Films with (110) faces: density of states near the Fermi level, surface energy and mean nearest-neighbour distance

Using VASP at the PBEsol level, we have calculated the density of states near the Fermi level, surface energy and mean nearest-neighbour distance of 10 films with (110) faces, and the table below sets them side by side.

<table>
<tr><th>crystal</th><th>crystal structure</th><th>film</th><th>DOS within 0.2 eV of the Fermi level (states/eV per atom)</th><th>surface energy (J/m²)</th><th>mean nearest-neighbour distance (Å)</th></tr>
<tr><td>ZnFeNi2(110)</td><td>Pmmm</td><td>4.1 Å</td><td>0.52</td><td>1.85</td><td>2.357</td></tr>
<tr><td>Fe4Co(110)</td><td>I4/m</td><td>4.4 Å</td><td>1.15</td><td>3.01</td><td>2.382</td></tr>
<tr><td>BeOs2Si(110)</td><td>Heusler</td><td>6.1 Å</td><td>0.77</td><td>2.67</td><td>2.438</td></tr>
<tr><td>Al5Ni4Pt(110)</td><td>P4/mmm</td><td>8.2 Å</td><td>0.48</td><td>1.67</td><td>2.444</td></tr>
<tr><td>Li2GaIr(110)</td><td>F-43m</td><td>8.4 Å</td><td>0.44</td><td>1.23</td><td>2.501</td></tr>
<tr><td>LiPd2Ge(110)</td><td>Heusler</td><td>6.4 Å</td><td>0.45</td><td>1.03</td><td>2.515</td></tr>
<tr><td>AlPt(110)</td><td>CsCl type</td><td>10.8 Å</td><td>0.36</td><td>1.18</td><td>2.587</td></tr>
<tr><td>MgCuSb(110)</td><td>half-Heusler</td><td>10.9 Å</td><td>0.18</td><td>0.87</td><td>2.615</td></tr>
<tr><td>NbAs2(110)</td><td>I4/mmm</td><td>9.6 Å</td><td>0.40</td><td>0.89</td><td>2.629</td></tr>
<tr><td>TiNb(110)</td><td>I4_1/amd</td><td>9.1 Å</td><td>1.57</td><td>2.07</td><td>2.681</td></tr>
</table>

- We can see a general tendency here: where the surface energy is higher, the density of states near the Fermi level is mostly higher as well.
- Looking closely, Fe4Co(110) and TiNb(110) do not fit the pattern. The surface energy is 3.01 J/m² for Fe4Co(110) and 2.07 J/m² for TiNb(110), while the density of states near the Fermi level is 1.15 states/eV per atom for Fe4Co(110) and 1.57 states/eV per atom for TiNb(110), so the density of states near the Fermi level of Fe4Co(110) is lower.
- The surface energy is highest for Fe4Co(110), where it reaches 3.01 J/m², and lowest for MgCuSb(110), where it comes to 0.87 J/m².